Calculated surface energy and band gap of films that contain tin

Here 8 films that contain tin are set side by side by their surface energy and band gap. Every value was computed with PBE using GPAW.

| crystal | crystal structure | film | surface energy (J/m²) | band gap (eV) |
|---|---|---|---|---|
| Si3GeSnC3(11-20) | P3m1 | 5.1 Å | 1.0 | 0.0 |
| MgSnN2(11-20) | P-6m2 | 7.5 Å | 1.0 | 0.0 |
| LiPd2Sn(110) | Heusler | 4.5 Å | 0.8 | 0.0 |
| CuAg2Sn(010) | P2_1/m | 9.3 Å | 0.6 | 0.0 |
| Ca2ZnSn(010) | Amm2 | 4.4 Å | 0.6 | 0.0 |
| InAuSn(11-20) | P3m1 | 7.5 Å | 0.4 | 0.0 |
| CdSn2Te2Se(010) | P2_1/m | 4.4 Å | 0.1 | 0.9 |
| SnF2(001) | P4_12_12 | 8.5 Å | 0.0 | 3.9 |

Broadly speaking, a higher surface energy goes hand in hand with a smaller band gap in this table.